For 11 crystals of space group P3m1, the table gives elastic constant C13, transverse speed of sound and volume per atom as calculated with SevenNet-0 in SevenNet. Calculations of this kind do not show whether all of these crystals can be made, and some of them exist only on paper.

| crystal | C13 (GPa) | transverse speed of sound (km/s) | volume per atom (Å³) |
|---|---|---|---|
| AlGa2N3 | 94 | 4.3 | 11.36 |
| Hf2TiCN2 | 183 | 3.3 | 11.25 |
| ScGa2InO6 | 100 | 3.0 | 11.96 |
| Al3NiCu | 92 | 2.7 | 14.38 |
| FeCo4Ni | 71 | 2.6 | 10.88 |
| MgZnSeS | 36 | 2.4 | 23.34 |
| AlGa2SbP2 | 45 | 2.4 | 23.21 |
| Al3NiAg | 87 | 2.2 | 15.80 |
| InCoCu | 76 | 2.1 | 14.94 |
| Zn5HgSe2S4 | 39 | 2.1 | 22.42 |
| Mn2HgTe2Se | 34 | 1.3 | 31.11 |

Looking at the transverse speed of sound alone, the range runs from 1.3 km/s for Mn2HgTe2Se to 4.3 km/s for AlGa2N3. In most cases, the transverse speed of sound is higher where the elastic constant C13 is higher. InCoCu runs against this: its elastic constant C13 is higher than that of MgZnSeS (76 GPa against 36 GPa), yet its transverse speed of sound, 2.1 km/s, is lower than the 2.4 km/s of MgZnSeS.